Calculated band gaps of 18 crystals that contain oxygen are given below. Method: revPBE. Program: Quantum ESPRESSO 7.5. All crystal structures come from a prior relaxation with r2SCAN. Mean atomic mass: from the formula, not from the calculations.

```
crystal             mean atomic mass (u)  band gap (eV)
CaMgMn3O8 (Cm)                     27.48            1.0
Cu2PbO2 (C2/c)                     73.26            0.7
NaLaHf2O6 (Amm2)                   61.49            3.8
BaSrZr2O6 (P4/mmm)                 50.34            3.3
BaSrHf2O6 (P4/mmm)                 67.79            3.8
Y2O3 (P2_1/m)                      45.16            2.9
Ba2BiSbO6 (Fm-3m)                  70.14            1.9
GeSnO4 (Cmmm)                      42.56            1.2
SiGeO4 (F-43m)                     27.45            4.5
WMoS2O2 (Cmmm)                     62.65            0.0
ZrSiO4 (F-43m)                     30.55            5.1
WMoO4 (Cmmm)                       57.30            0.0
Ta2O5 (Pmm2)                       63.13            2.1
HfO2 (P4_2/nmc)                    70.16            5.0
HfSi2GeO8 (P222_1)                 36.27            3.8
Mg2Mn3O8 (C2/m)                    26.26            0.9
Na2AsPH8O10 (Pm)                   14.54            4.7
YNbO4 (P-4m2)                      40.97            1.7
```

Mean band gap: 4.5 eV for the 3 crystals that contain silicon, 2.2 eV for the rest. Band gap and mean atomic mass show no clear relation in this table. With revPBE, calculated band gaps usually fall below measurement.